Listed here are 9 crystals that contain palladium with their degree of spin polarisation near the Fermi level and maximum atomic spin moment, calculated with LAK in VASP 6.6.1. Structural relaxation had been done with PBE before these calculations. Mean atomic masses are taken from the formulas, not from the calculations.

<table>
<tr><th>crystal</th><th>mean atomic mass (u)</th><th>degree of spin polarisation (%)</th><th>max. spin moment of an atom (μB)</th></tr>
<tr><td>MnPdAs (P-62m)</td><td>79</td><td>59.2</td><td>4.12</td></tr>
<tr><td>Fe2Ni3Pd2Ru (Pmm2)</td><td>75</td><td>40.0</td><td>3.37</td></tr>
<tr><td>FeNiPdPt (Cmmm)</td><td>104</td><td>57.1</td><td>3.36</td></tr>
<tr><td>Fe2Ni2PdPt (P2/m)</td><td>88</td><td>57.3</td><td>3.22</td></tr>
<tr><td>Fe3PdN (Pm-3m)</td><td>58</td><td>87.7</td><td>3.02</td></tr>
<tr><td>Co2Cu4PdPt (P4mm)</td><td>84</td><td>57.5</td><td>2.19</td></tr>
<tr><td>NiPd (P3m1)</td><td>83</td><td>71.1</td><td>1.15</td></tr>
<tr><td>Ni3Pd (Cu3Au type)</td><td>71</td><td>75.2</td><td>0.96</td></tr>
<tr><td>Ni2Pd (Immm)</td><td>75</td><td>79.3</td><td>0.96</td></tr>
</table>

In general, a higher degree of spin polarisation near the Fermi level goes with a lower mean atomic mass, with some exceptions. An exception is Co2Cu4PdPt. Its degree of spin polarisation near the Fermi level is higher than that of Fe2Ni3Pd2Ru (57.5 % against 40.0 %), but its mean atomic mass is higher: 84 u against 75 u. The degree of spin polarisation near the Fermi level ranges from 40.0 % for Fe2Ni3Pd2Ru to 87.7 % for Fe3PdN.